**Table of longitudinal speed of sound, mean nearest-neighbour distance and Debye temperature for crystals that contain niobium**

The table lists longitudinal speed of sound, mean nearest-neighbour distance and Debye temperature for 9 crystals that contain niobium, calculated with PET-OMAD-S in UPET.

```
crystal            longitudinal speed of sound (km/s)  mean nearest-neighbour distance (Å)  elastic Debye temperature (K)
TiNb2N3 (P-3m1)                                  7.88                                 2.15                            652
TiNbAl6 (Cmmm)                                   7.48                                 2.69                            613
Hf3TiNb2N6 (C2/m)                                6.43                                 2.17                            549
Hf2NbCN2 (I4mm)                                  6.28                                 2.22                            534
Ca2Nb2O7 (C2/m)                                  6.03                                 1.94                            386
NbVSi (P3m1)                                     5.67                                 2.45                            314
NbPt2Si3 (Pmc2_1)                                5.36                                 2.46                            392
TaNbSb2 (P1)                                     4.69                                 2.77                            304
Ba2Nb2O7 (C2/m)                                  4.12                                 1.99                            239
```

TiNb2N3 has the highest longitudinal speed of sound in the table (7.88 km/s), and Ba2Nb2O7 has the lowest longitudinal speed of sound (4.12 km/s). Sorting by longitudinal speed of sound roughly sorts by Debye temperature as well, with higher Debye temperatures mostly among crystals of higher longitudinal speed of sound. An exception: Ca2Nb2O7 has a higher longitudinal speed of sound than NbPt2Si3 (6.03 km/s against 5.36 km/s), yet its Debye temperature is lower (386 K against 392 K). Mean longitudinal speed of sound: 7.26 km/s for the 3 crystals that contain titanium, 5.36 km/s for the remaining ones.